## Values of work function and surface energy for a set of films with (11-20) faces

Here we have 14 films with (11-20) faces. For each one the table gives the work function and surface energy. These are calculated values, from PBEsol runs in GPAW 26.7.0.

| crystal | crystal structure | film | work function (eV) | surface energy (J/m²) |
|---|---|---|---|---|
| TiMoN2(11-20) | P-6m2 | 7.2 Å | 4.08 | 2.4 |
| PdIr(11-20) | R-3m | 9.5 Å | 5.02 | 2.6 |
| HfTiC(11-20) | R3m | 6.3 Å | 3.21 | 3.0 |
| RhRu(11-20) | WC type | 8.1 Å | 4.64 | 3.4 |
| BaAlSi(11-20) | P-6m2 | 6.4 Å | 3.26 | 0.9 |
| Nb2AlC(11-20) | P6_3/mmc | 4.6 Å | 3.69 | 2.8 |
| SiSnC(11-20) | P3m1 | 5.5 Å | 4.77 | 1.4 |
| Zr2CN(11-20) | R-3m | 9.8 Å | 3.15 | 3.3 |
| Al2Co(11-20) | CdI2 type | 4.1 Å | 4.24 | 1.8 |
| CuAuSn2(11-20) | P-6m2 | 10.6 Å | 4.40 | 0.9 |
| Al7Ni(11-20) | P-6m2 | 5.7 Å | 4.09 | 1.2 |
| InAu2SnBi2(11-20) | R3m | 7.1 Å | 4.30 | 0.5 |
| Ge4SnC(11-20) | P3m1 | 5.8 Å | 4.29 | 0.3 |
| GaCu2Bi(11-20) | P-6m2 | 4.1 Å | 4.24 | 0.7 |

Look at the work function and surface energy columns side by side. No clear trend appears in this set. Take Al2Co(11-20) and InAu2SnBi2(11-20). By work function they are almost twins, at 4.24 eV and 4.30 eV. By surface energy they differ clearly, at 1.8 J/m² and 0.5 J/m².